This table holds calculated maximum shift of a host atom and outward shift of the neighbours of 18 point defects in crystals that contain tin. Method: r2SCAN, program: unnamed code.

| crystal | crystal structure | defect | max. shift of a host atom (Å) | mean outward shift of neighbours (Å) |
|---|---|---|---|---|
| WSnO4 | I4_1md | W vacancy, cell of 23 atoms | 0.453 | 0.26 |
| Si3SnC4 | P-43m | Si-on-C antisite, cell of 64 atoms | 0.263 | 0.25 |
| Sn4Pb2Se3S3 | Pm | Pb vacancy (next to 5 S and 1 Se), cell of 23 atoms | 0.516 | 0.23 |
| Si5Ge3Sn6 | Cm | Sn-on-Si antisite (next to 2 Si and 2 Sn), cell of 28 atoms | 0.187 | 0.17 |
| SiGe4Sn3 | Cm | Sn-on-Si antisite, cell of 32 atoms | 0.214 | 0.16 |
| Ba2TiSnO6 | Amm2 | Sn-on-Ti antisite, cell of 40 atoms | 0.137 | 0.10 |
| CdSnO3 | R3c | Sn-on-Cd antisite, cell of 40 atoms | 0.127 | 0.10 |
| NiAg2Sn | P4/nmm | Ag-on-Sn antisite, cell of 32 atoms | 0.116 | 0.04 |
| Pd5GeSn | P4/mmm | Sn vacancy, cell of 27 atoms | 0.056 | -0.02 |
| Sn4S5 | I4/m | S vacancy (5-fold site), cell of 35 atoms | 0.585 | -0.07 |
| PtSn4 | Ccce | Pt vacancy, cell of 29 atoms | 0.121 | -0.09 |
| Sr2HfSnO6 | C2/m | O vacancy (4-fold site), cell of 29 atoms | 0.424 | -0.12 |
| Si2Ge7Sn | R3m | Ge-on-Sn antisite, cell of 40 atoms | 0.151 | -0.12 |
| Si3Ge3Sn2 | Pm | Ge-on-Sn antisite (site 1 of 2), cell of 32 atoms | 0.142 | -0.14 |
| SnSiO4 | C222_1 | O vacancy (site 2 of 2), cell of 23 atoms | 0.501 | -0.16 |
| CdSiSnO5 | C2/c | Si-on-Sn antisite, cell of 48 atoms | 0.262 | -0.22 |
| Si7Ge2SnC6 | Pm | C vacancy (site 5 of 6), cell of 31 atoms | 1.341 | -0.27 |
| CdSnAs2 | P-4m2 | Cd vacancy, cell of 31 atoms | 0.373 | -0.34 |

In this table the maximum shift of a host atom and the outward shift of the neighbours show no clear relation. Of all crystals here, the W vacancy in WSnO4 has the largest outward shift of the neighbours and the Cd vacancy in CdSnAs2 the smallest.